### Crystals that contain cobalt, density of states near the Fermi level and volume per atom

For 9 crystals that contain cobalt, we calculated the density of states near the Fermi level and volume per atom with RPBE, using the unnamed code. The results are collected in the following table. The mean atomic mass is taken from the formula of each crystal rather than from the calculations.

| crystal | mean atomic mass (u) | DOS within 0.2 eV of the Fermi level (states/eV per atom) | volume per atom (Å³) |
|---|---|---|---|
| VCo2Si (Heusler) | 49 | 0.786 | 11.66 |
| CrCo2Si (Heusler) | 49 | 0.555 | 11.43 |
| Ba2CoMoO6 (Fm-3m) | 53 | 0.489 | 13.80 |
| Ti3Co3SiGe2 (P-6) | 55 | 0.814 | 13.82 |
| Co4SiGe (P-6m2) | 56 | 1.039 | 11.37 |
| CoMo (P4/mmm) | 77 | 0.874 | 13.64 |
| CoMo (CsCl type) | 77 | 1.219 | 13.82 |
| CoTe (NiAs type) | 93 | 0.922 | 18.01 |
| Ta3Co3SiGe2 (P-6) | 99 | 0.780 | 14.21 |

On the whole, a larger volume per atom tends to come with a higher mean atomic mass. An exception: Ti3Co3SiGe2 has a volume per atom of 13.82 Å³ and CoMo (P4/mmm) one of 13.64 Å³, so the volume per atom of Ti3Co3SiGe2 is larger. Even so, the mean atomic mass of Ti3Co3SiGe2 (55 u) is lower than that of CoMo (P4/mmm) (77 u). Compare VCo2Si with Co4SiGe as well: with 11.66 Å³ against 11.37 Å³, VCo2Si has the larger volume per atom, but with 49 u against 56 u, its mean atomic mass is lower.